The table below lists the maximum instantaneous d-shell moment, Sommerfeld coefficient and quasiparticle mass enhancement of 12 crystals of space group Pmm2 that contain molybdenum, calculated with PBEsol+DMFT in w2dynamics 1.1.5 on the bands of Quantum ESPRESSO 7.5. The crystal structures used here had been relaxed beforehand with r2SCAN. DMFT describes the paramagnet at 600 K. Keep in mind that the mean atomic mass is taken from the formula and is not an output of the calculations.

| crystal | max. instantaneous moment of a d shell (μB) | Sommerfeld coefficient γ (mJ/(K²·mol of atoms)) | mass enhancement | mean atomic mass (u) |
|---|---|---|---|---|
| Ti2WMoSi4 | 1.730 | 1.2 | 1.108 | 61 |
| TaMoC2 | 1.717 | 1.7 | 1.059 | 75 |
| WMoN2 | 1.705 | 1.4 | 1.067 | 77 |
| Mo2AsC | 1.761 | 1.3 | 1.133 | 70 |
| Ta2WMoN4 | 1.706 | 1.1 | 1.059 | 87 |
| AgPtMo2 | 1.780 | 1.6 | 1.113 | 124 |
| TaMoN2 | 1.685 | 1.0 | 1.091 | 76 |
| CuPtMo2 | 1.760 | 1.6 | 1.098 | 113 |
| TaMoCN | 1.684 | 0.2 | 1.043 | 76 |
| WMoSiC | 1.724 | 1.2 | 1.060 | 80 |
| Mo2AsN | 1.768 | 1.7 | 1.146 | 70 |
| Ta2WMoC4 | 1.713 | 1.3 | 1.015 | 86 |

Mean Sommerfeld coefficient: 1.1 mJ/(K²·mol of atoms) for the 5 crystals that contain tantalum, 1.4 mJ/(K²·mol of atoms) for all others. Sorting the table by Sommerfeld coefficient shows the maximum instantaneous d-shell moment mostly increasing along with it. Compare TaMoC2 and Mo2AsC. The Sommerfeld coefficient of TaMoC2 (1.7 mJ/(K²·mol of atoms)) is larger than that of Mo2AsC (1.3 mJ/(K²·mol of atoms)), but the maximum instantaneous d-shell moment of TaMoC2 (1.717 μB) is smaller than that of Mo2AsC (1.761 μB).